The values below were calculated, not measured. They cover volume per atom and density for 12 crystals of space group P4/mmm and were obtained with PBE in SIESTA. The mean atomic mass came from the formula, not from the calculations.

```json
[
  {"crystal": "K2HBr", "volume per atom (Å³)": 32.992, "mean atomic mass (u)": 39.8, "density (g/cm³)": 2.00},
  {"crystal": "ZrHfSiC", "volume per atom (Å³)": 16.198, "mean atomic mass (u)": 77.5, "density (g/cm³)": 7.94},
  {"crystal": "AlMo3", "volume per atom (Å³)": 15.641, "mean atomic mass (u)": 78.7, "density (g/cm³)": 8.36},
  {"crystal": "BaZr2SnO6", "volume per atom (Å³)": 14.882, "mean atomic mass (u)": 53.4, "density (g/cm³)": 5.96},
  {"crystal": "Ti2CoPt", "volume per atom (Å³)": 14.543, "mean atomic mass (u)": 87.4, "density (g/cm³)": 9.98},
  {"crystal": "KLaHf2O6", "volume per atom (Å³)": 14.170, "mean atomic mass (u)": 63.1, "density (g/cm³)": 7.39},
  {"crystal": "W2MoO9", "volume per atom (Å³)": 14.084, "mean atomic mass (u)": 50.6, "density (g/cm³)": 5.97},
  {"crystal": "Na2HF", "volume per atom (Å³)": 13.525, "mean atomic mass (u)": 16.5, "density (g/cm³)": 2.03},
  {"crystal": "NiTc", "volume per atom (Å³)": 12.636, "mean atomic mass (u)": 77.8, "density (g/cm³)": 10.29},
  {"crystal": "KYTi2O6", "volume per atom (Å³)": 11.809, "mean atomic mass (u)": 32.0, "density (g/cm³)": 4.50},
  {"crystal": "SrHfAl2O6", "volume per atom (Å³)": 10.309, "mean atomic mass (u)": 41.6, "density (g/cm³)": 6.70},
  {"crystal": "TiVC2", "volume per atom (Å³)": 9.594, "mean atomic mass (u)": 30.7, "density (g/cm³)": 5.31}
]
```

Where the density was higher, the mean atomic mass was mostly higher too. The comparison of SrHfAl2O6 with BaZr2SnO6 ran the other way. With 6.70 g/cm³ against 5.96 g/cm³, SrHfAl2O6 had the higher density, yet its mean atomic mass of 41.6 u was lower than the 53.4 u of BaZr2SnO6. The lower density of BaZr2SnO6 compared with SrHfAl2O6, despite its heavier atoms, came from the volume per atom: 14.882 Å³ for BaZr2SnO6 against 10.309 Å³ for SrHfAl2O6. Density is mean atomic mass over volume per atom, so the extra volume outweighed the heavier atoms. At the top of the range in density stood NiTc with 10.29 g/cm³, and at the bottom K2HBr with 2.00 g/cm³. Averaged over the 3 crystals that contain potassium, the density was 4.63 g/cm³. For the rest it was 6.95 g/cm³.